This table holds calculated transverse speed of sound, maximum zone-centre phonon frequency without LO shift and volume per atom for 9 crystals that contain antimony. The method is PET-OMat-S, the program UPET 0.3.1.

| crystal | transverse speed of sound (km/s) | max. phonon at Γ, no LO shift (cm⁻¹) | volume per atom (Å³) |
|---|---|---|---|
| B4SbAsP2 (R3m) | 5.0 | 771.5 | 13.91 |
| AlGaSbN (Pmc2_1) | 2.3 | 647.1 | 18.64 |
| AlIn7Sb2N6 (Pm) | 2.0 | 660.1 | 20.13 |
| Cd3Pt3SnSb (Pm) | 1.3 | 183.0 | 21.23 |
| AlInSbN (P3m1) | 1.9 | 642.5 | 22.20 |
| Ga3InSbP3 (Pmm2) | 2.7 | 345.4 | 24.14 |
| Ga2SbAs (P-4m2) | 2.5 | 230.7 | 26.87 |
| AlSb (wurtzite) | 2.6 | 309.4 | 30.24 |
| K4BeSb2 (R-3m) | 1.4 | 697.8 | 41.30 |

Here the volume per atom says little about the transverse speed of sound.